# Calculated surface energy and mean nearest-neighbour distance of films with (010) faces that contain cobalt

LAMMPS 22 Jul 2025 calculations with EAM provided the surface energy and mean nearest-neighbour distance of the 14 films with (010) faces that contain cobalt in the table.

| crystal | crystal structure | film | surface energy (J/m²) | mean nearest-neighbour distance (Å) |
|---|---|---|---|---|
| Fe3Co(010) | Cmmm | 7.9 Å | 1.6 | 2.448 |
| FeCo(010) | Cmmm | 15.9 Å | 1.8 | 2.440 |
| CoCu5Pt(010) | Cm | 3.9 Å | 2.2 | 2.492 |
| CoCu3Ag(010) | Imm2 | 7.3 Å | 1.5 | 2.536 |
| Fe3Co2(010) | Fmmm | 4.0 Å | 1.7 | 2.431 |
| TiAl2CoPt2(010) | Amm2 | 7.8 Å | 1.7 | 2.647 |
| Co3NiCu(010) | Imm2 | 7.1 Å | 1.9 | 2.487 |
| Fe3CoNiPt(010) | Amm2 | 3.7 Å | 2.2 | 2.500 |
| CoNi2Pt2(010) | Imm2 | 7.2 Å | 2.4 | 2.512 |
| CoCuAg2(010) | C2/m | 4.0 Å | 1.4 | 2.581 |
| CoNiPt(010) | Imm2 | 3.6 Å | 2.5 | 2.542 |
| CoCuAg(010) | P2_1/m | 4.0 Å | 1.5 | 2.505 |
| FeCoNi(010) | Imm2 | 5.3 Å | 1.8 | 2.470 |
| FeCo2Pt(010) | C2/m | 5.2 Å | 2.6 | 2.474 |

The mean nearest-neighbour distance ranges from 2.431 Å for Fe3Co2(010) to 2.647 Å for TiAl2CoPt2(010). Among the crystals listed, the mean nearest-neighbour distance gives no clear indication of the surface energy. FeCoNi(010) and FeCo2Pt(010) differ little in mean nearest-neighbour distance, 2.470 Å compared with 2.474 Å, but considerably in surface energy, 1.8 J/m² compared with 2.6 J/m².